For 6 point defects in crystals that contain antimony, the table gives the maximum atomic spin moment and gap between filled and empty levels as we calculate them with PBE+D3(BJ), using CP2K. The crystal structures come from an earlier relaxation with PBE.

| crystal | crystal structure | defect | max. spin moment of an atom (μB) | gap between filled and empty levels (eV) |
|---|---|---|---|---|
| GaAlSb2 | R3m | Ga-on-Sb antisite (next to 3 Al and 1 Ga), cell of 28 atoms | 0.00 | 0.000 |
| B3SbP2 | P3m1 | P vacancy (site 1 of 2), cell of 23 atoms | 0.84 | 0.438 |
| Li3SbTe4 | P-43m | Te-on-Sb antisite, cell of 32 atoms | 0.25 | 0.123 |
| CsSbS2 | P2_1/c | 12.5% Cl | 0.76 | 0.556 |
| AlInSbAs | R3m | Al-on-Sb antisite, cell of 28 atoms | 0.00 | 0.000 |
| Al4InSb5 | R3m | Al vacancy (site 2 of 4), cell of 29 atoms | 0.25 | 0.000 |

We see maximum atomic spin moment and gap between filled and empty levels move together in most rows: a crystal with a larger maximum atomic spin moment usually has a larger gap between filled and empty levels. The P vacancy in B3SbP2 and CsSbS2 with 12.5% Cl go against this tendency. The maximum atomic spin moment of the P vacancy in B3SbP2 is larger (0.84 μB against 0.76 μB), yet its gap between filled and empty levels is smaller (0.438 eV against 0.556 eV). Averaged over the 3 crystals that contain aluminium, the gap between filled and empty levels is 0.000 eV, against 0.372 eV for the remaining crystals.